In the table, 11 crystals with the half-Heusler structure are listed together with their formation energy and lattice parameter a, obtained from AM05 calculations performed in Quantum ESPRESSO. The column of mean atomic mass is given for reference and follows from the formula alone.

```
crystal  formation energy (eV/atom)  a (Å)  mean atomic mass (u)
ZnHgAs                       0.2207   6.41                   114
ZnAuAs                       0.1075   6.11                   112
VOsSb                       -0.0052   6.01                   121
NaZnAs                      -0.2095   6.25                    54
VFeSb                       -0.2397   5.71                    76
ZrCoBi                      -0.4561   6.13                   120
LiZnAs                      -0.4722   5.88                    49
TiPdSi                      -0.6963   5.81                    61
ZrCoSb                      -0.7864   6.01                    91
VFeP                        -0.7921   5.27                    46
ZrCoAs                      -0.8990   5.76                    75
```

The lowest formation energy was calculated for ZrCoAs, -0.8990 eV/atom, whereas ZnHgAs reaches the highest formation energy in the set, 0.2207 eV/atom. When the crystals are compared in pairs, the one with the higher formation energy usually also has the larger lattice parameter a. Compare VFeSb and ZrCoSb: the formation energy is higher for VFeSb (-0.2397 eV/atom against -0.7864 eV/atom), whereas the lattice parameter a of VFeSb is smaller (5.71 Å against 6.01 Å). This does not follow the tendency. Similarly, the results for VOsSb and ZrCoBi do not fit the tendency. With -0.0052 eV/atom and -0.4561 eV/atom, respectively, the formation energy is higher for VOsSb, but the lattice parameter a of VOsSb, 6.01 Å, is smaller than that of ZrCoBi, 6.13 Å. For the subset of 4 crystals that contain zinc, the average formation energy amounts to -0.0884 eV/atom, whereas the other crystals average -0.5535 eV/atom. In ZrCoAs -0.8990 eV/atom, ZrCoSb -0.7864 eV/atom, ZrCoBi -0.4561 eV/atom, where one element is exchanged for successive members of the same group, the formation energy grows from each compound to the next.